Below you will find 7 crystals of four elements, each with its band gap, mean nearest-neighbour distance and formation energy. These numbers were calculated, not measured: the method is r2SCAN, and the program is the unnamed code.

\begin{tabular}{lrrr}
\hline
crystal & band gap (eV) & mean nearest-neighbour distance (Å) & formation energy (eV/atom) \\
\hline
La2Y2Sc2O9 (P3m1) & 3.2 & 2.24 & -3.655 \\
CaTi2PbO6 (P4/mmm) & 2.3 & 2.09 & -2.954 \\
LaY2Cu3O6 (C2/m) & 2.9 & 1.94 & -2.558 \\
Mg6TeSeS4 (P3m1) & 1.9 & 2.49 & -1.496 \\
YPt2SnP (P4/nmm) & 0.0 & 2.65 & -0.928 \\
Ti2NiIrGe2 (Pmn2\_1) & 0.0 & 2.48 & -0.728 \\
Zn2SnTe2Se (Cm) & 0.4 & 2.62 & -0.404 \\
\hline
\end{tabular}

The band gap and the mean nearest-neighbour distance tend to move in opposite directions: where the band gap is larger, the mean nearest-neighbour distance is mostly smaller. Zn2SnTe2Se and Ti2NiIrGe2 go against this. With 0.4 eV, Zn2SnTe2Se has the larger band gap (for Ti2NiIrGe2 it is 0.0 eV), but the mean nearest-neighbour distance of Zn2SnTe2Se, 2.62 Å, is larger than that of Ti2NiIrGe2, 2.48 Å. Of all the crystals in the table, YPt2SnP has the largest mean nearest-neighbour distance, 2.65 Å, and LaY2Cu3O6 has the smallest, 1.94 Å.